Band gaps of crystals that contain bromine

For 8 crystals that contain bromine, the table gives band gaps. The values come from PBE+D3 calculations that I run in GPAW. The structures come from an earlier relaxation with PBEsol, not with the method used here. The column with the mean atomic mass needs no calculation beyond the formula. The band gaps here come from PBE+D3, which usually underestimates them compared with measurement.

| crystal | structure | band gap (eV) | mean atomic mass (u) |
|---|---|---|---|
| Na5Br2Cl3 | C2/m | 4.63 | 38 |
| Cd2H2BrClO2 | P3m1 | 1.75 | 47 |
| NaBr | rock salt | 4.22 | 51 |
| Cs2Sn2Br3Cl3 | P4mm | 0.76 | 85 |
| Ag4AsBr | R-3m | 0.00 | 98 |
| Ag3IBr2 | I4/mmm | 0.55 | 102 |
| CsPbBr3 | cubic perovskite | 1.49 | 116 |
| Au3IBr2 | I4/mmm | 0.00 | 146 |

Crystals with a larger band gap mostly have a lower mean atomic mass, though not without exception. CsPbBr3 and Ag4AsBr go against this: CsPbBr3 has the larger band gap (1.49 eV against 0.00 eV), yet its mean atomic mass is higher, 116 u against 98 u.